Here are 20 point defects in crystals that contain tungsten. For each one the table gives the defect formation energy, density of states near the Fermi level and maximum shift of a host atom. These are calculated values, from PBE runs in VASP.

\begin{tabular}{lrrrrr}
\hline
crystal & crystal structure & defect & defect formation energy (eV) & DOS within 0.4 eV of the Fermi level (states/eV per atom) & max. shift of a host atom (Å) \\
\hline
WMo3N4 & P-3m1 & W vacancy, cell of 31 atoms & -0.852 & 0.40 & 0.107 \\
Ti3WSi4 & Pmm2 & N interstitial, −0.5\% biaxial strain in the (001) plane, cell of 33 atoms & -0.795 & 0.56 & 0.216 \\
TaW2N3 & P-6m2 & Ta vacancy, cell of 23 atoms & -0.005 & 0.32 & 0.098 \\
TaWSi2C4 & P3m1 & C vacancy (next to 3 Ta and 1 W), cell of 31 atoms & 0.311 & 0.32 & 0.294 \\
WMo7N8 & Cm & Mo vacancy (site 4 of 5), cell of 31 atoms & 0.797 & 0.43 & 0.133 \\
Ir2RuWO8 & Pmmm & Ir vacancy (site 2 of 2), cell of 23 atoms & 0.798 & 0.55 & 0.224 \\
Al10WMo & P312 & W-on-Al antisite (site 3 of 5), cell of 36 atoms & 1.142 & 0.26 & 0.056 \\
ZrW2 & I4\_1/amd & W-on-Zr antisite, −2.4\% biaxial strain in the (001) plane, cell of 24 atoms & 1.143 & 0.50 & 0.025 \\
Hf2AlW2C3 & P-3m1 & W-on-Hf antisite (3-fold site), cell of 48 atoms & 1.218 & 0.37 & 0.200 \\
ReWO6 & P4/mmm & Cu interstitial, cell of 33 atoms & 1.280 & 0.26 & 0.034 \\
Al5CuWMo & P4/mmm & Mo-on-Cu antisite, cell of 32 atoms & 1.542 & 0.37 & 0.061 \\
WSi2 & I4/mmm & H interstitial, cell of 28 atoms & 1.599 & 0.15 & 0.152 \\
AgW3 & P2/m & Ag-on-W antisite (site 2 of 2), cell of 24 atoms & 1.643 & 0.63 & 0.115 \\
WSiC2 & P6\_3mc & C vacancy (3-fold site), cell of 31 atoms & 1.774 & 0.42 & 0.362 \\
TiW & CsCl type & Ti vacancy, cell of 31 atoms & 2.127 & 1.09 & 0.284 \\
CuW & P4/mmm & W vacancy, cell of 31 atoms & 2.261 & 0.76 & 0.044 \\
WN & WC type & C interstitial, cell of 37 atoms & 2.595 & 0.47 & 0.680 \\
NbWSi4 & C2/m & W-on-Si antisite (next to 2 Nb, 5 Si and 3 W), cell of 36 atoms & 2.659 & 0.28 & 0.115 \\
WP2 & Cmc2\_1 & P vacancy (5-fold site), cell of 35 atoms & 3.113 & 0.34 & 0.150 \\
Nb2WCN2 & P3m1 & Nb vacancy (next to 6 N), cell of 23 atoms & 3.592 & 0.32 & 0.139 \\
\hline
\end{tabular}

There is no clear link between maximum shift of a host atom and density of states near the Fermi level in this table. The maximum shift of a host atom ranges from 0.025 Å for the W-on-Zr antisite in ZrW2 to 0.680 Å for the C interstitial in WN.